Calculated band gaps for crystals that contain sulfur

The table below lists the band gaps of 9 crystals that contain sulfur, calculated with HSE12s in VASP 6.6.1. Before the calculations, each structure was relaxed using HSE06+D3. The mean atomic mass follows from the formula alone and is not computed.

```
crystal           band gap (eV)  mean atomic mass (u)
GeSeS (P2_1/c)              2.8                 61.22
SnS2 (R-3m)                 2.4                 60.94
H3C4S3N (P2_1/c)            1.2                 14.66
As2Te2S (R-3m)              1.0                 87.42
SO2 (Aea2)                  4.7                 21.35
SiS2 (CdI2 type)            2.2                 30.74
GeSeS (Pc)                  2.8                 61.22
GeS2 (P2_1/c)               3.8                 45.58
SiSeS (P2/m)                1.2                 46.37
```

Within this set, the mean atomic mass does not follow the band gap in any clear way.